# Calculated formation energies of crystals of three elements

For 17 crystals of three elements I have computed the formation energies with PBEsol, using Quantum ESPRESSO. The results are collected in the table below. Unlike the other columns, the mean atomic mass requires no calculation of the kind described here, since it is fixed by the formula.

\begin{tabular}{lrrr}
\hline
crystal & structure & formation energy (eV/atom) & mean atomic mass (u) \\
\hline
In3Ag5Bi4 & Pmm2 & 0.0818 & 143.3 \\
CdHg3As8 & C222 & 0.0426 & 109.5 \\
Si2Sn2Pb & R3m & 0.2483 & 100.2 \\
Ni3PtRu4 & P4/mmm & 0.1423 & 96.9 \\
NiCu2Pt & R-3m & -0.0171 & 95.2 \\
ZrHf5N6 & C2/m & -1.9613 & 89.0 \\
ZrHf3C4 & Pm-3m & -0.9973 & 84.3 \\
AlIn3As4 & R3m & -0.2382 & 83.9 \\
VFeAs2 & Pmn2\_1 & -0.3572 & 64.2 \\
Zr3Hf2S10 & I4/mmm & -1.3426 & 63.4 \\
Hf3GeO8 & Pm-3m & -2.8962 & 61.3 \\
CsKCl2 & Cmcm & -1.9702 & 60.7 \\
Ni6SiSe2 & I4mm & -0.3813 & 59.8 \\
V2AsC & P6\_3/mmc & -0.6273 & 47.2 \\
Al2GaF9 & P4/mmm & -3.2871 & 24.6 \\
ScAlO3 & R3 & -3.3043 & 24.0 \\
CaCN2 & R-3m & -0.9541 & 20.0 \\
\hline
\end{tabular}

By and large, mean atomic mass and formation energy move in the same direction in this table. A counterexample: ZrHf5N6 (mean atomic mass 89.0 u, formation energy -1.9613 eV/atom) and Ni6SiSe2 (mean atomic mass 59.8 u, formation energy -0.3813 eV/atom). The mean atomic mass of ZrHf5N6 is higher, yet its formation energy is lower. If I take only the 3 crystals that contain aluminium, the mean formation energy comes to -2.2765 eV/atom. The remaining crystals give a mean of -0.7850 eV/atom. No crystal in the table exceeds Si2Sn2Pb in formation energy (0.2483 eV/atom), and none falls below ScAlO3 (-3.3043 eV/atom). Although the mean atomic mass of CsKCl2 (60.7 u) is close to that of Ni6SiSe2 (59.8 u), their formation energies differ markedly, at -1.9702 eV/atom and -0.3813 eV/atom.